# Elastic constant C13 and volume per atom of crystals that contain cadmium

Here we compare 14 crystals that contain cadmium by their elastic constant C13 and volume per atom. Every value comes from a MACE-MPA-0 calculation in MACE.

| crystal | C13 (GPa) | volume per atom (Å³) |
|---|---|---|
| CdZnS2 (I-42d) | 50.2 | 22.97 |
| Zn4CdTeS4 (R3m) | 33.6 | 23.14 |
| Cd2SeO (P-4m2) | 55.4 | 22.20 |
| Mg4CdTe5 (R3m) | 22.9 | 34.79 |
| ScInCdO4 (R3m) | 80.6 | 14.22 |
| Cd3Se2S (P-3m1) | 44.7 | 22.72 |
| Zn2CdO3 (P3m1) | 85.2 | 13.83 |
| Cd7Si (P4/mmm) | 37.6 | 21.91 |
| InCd2Ag4Pd (R-3m) | 46.2 | 18.88 |
| CdSnTeS (R3m) | 21.1 | 27.11 |
| Mg2ZnCdO4 (R-3m) | 88.7 | 10.72 |
| MgGa4CdO8 (R3m) | 99.7 | 11.32 |
| Cd3HgSeS3 (P3m1) | 32.1 | 27.46 |
| In4CdAs4Te (R3m) | 30.5 | 31.03 |

Between Mg2ZnCdO4, at 10.72 Å³, and Mg4CdTe5, at 34.79 Å³, lie the volumes per atom of all the other crystals. Crystals with a larger volume per atom mostly have a lower elastic constant C13.

Compare CdZnS2 with Cd7Si. The volume per atom is larger for CdZnS2, 22.97 Å³ against 21.91 Å³, and still the elastic constant C13 of CdZnS2 is higher: 50.2 GPa against 37.6 GPa. Compare Cd2SeO with InCd2Ag4Pd and the rule fails again. The volume per atom is larger for Cd2SeO, 22.20 Å³ rather than 18.88 Å³. The elastic constant C13, however, is higher for Cd2SeO: 55.4 GPa, where InCd2Ag4Pd has 46.2 GPa.